For 10 crystals that contain hafnium I computed the longitudinal speed of sound, formation energy and minimum optical phonon frequency with SevenNet-0+D3(BJ). The calculations were carried out in SevenNet 0.13.0, and the table summarizes the results. The mean atomic mass follows from the formula and does not depend on the calculations.

\begin{tabular}{lrrrrr}
\hline
crystal & structure & longitudinal speed of sound (km/s) & formation energy (eV/atom) & min. optical phonon at Γ (cm⁻¹) & mean atomic mass (u) \\
\hline
Zr3HfS8 & P-43m & 5.5 & -1.55 & 74.5 & 59.1 \\
HfNbO4 & C2/m & 5.9 & -2.94 & 81.8 & 55.9 \\
Ba3HfSn2O9 & P4/mmm & 6.0 & -2.75 & 71.7 & 64.8 \\
Hf2GeSnO8 & Cmm2 & 6.4 & -2.65 & 100.0 & 56.4 \\
Mg2HfGeO6 & R3 & 6.4 & -2.75 & 143.4 & 39.6 \\
HfGeO4 & Cmmm & 6.7 & -2.64 & 129.3 & 52.5 \\
Zr3Hf2O10 & R-3m & 6.8 & -3.47 & 73.0 & 52.7 \\
Y4Zr3HfO14 & R-3m & 6.9 & -3.55 & 20.2 & 46.9 \\
HfSiGe2O8 & C2/m & 7.5 & -2.41 & 96.6 & 40.0 \\
HfTi2SiO8 & C2/m & 7.9 & -3.09 & -118.3 & 35.9 \\
\hline
\end{tabular}

On the whole, the longitudinal speed of sound falls as the mean atomic mass rises: where the mean atomic mass is higher, the longitudinal speed of sound is mostly lower. An exception is Zr3Hf2O10: its mean atomic mass of 52.7 u is higher than that of Mg2HfGeO6 (39.6 u), but its longitudinal speed of sound is higher, 6.8 km/s compared with 6.4 km/s. The longitudinal speed of sound ranges from 5.5 km/s for Zr3HfS8 to 7.9 km/s for HfTi2SiO8.

When reading the phonon frequencies in the table, a negative sign should be taken to mean an imaginary frequency. I take such a result to indicate that the structure is not stable as given. I note that such calculations cannot tell whether each of these crystals can actually be made, and some exist only as hypothetical structures.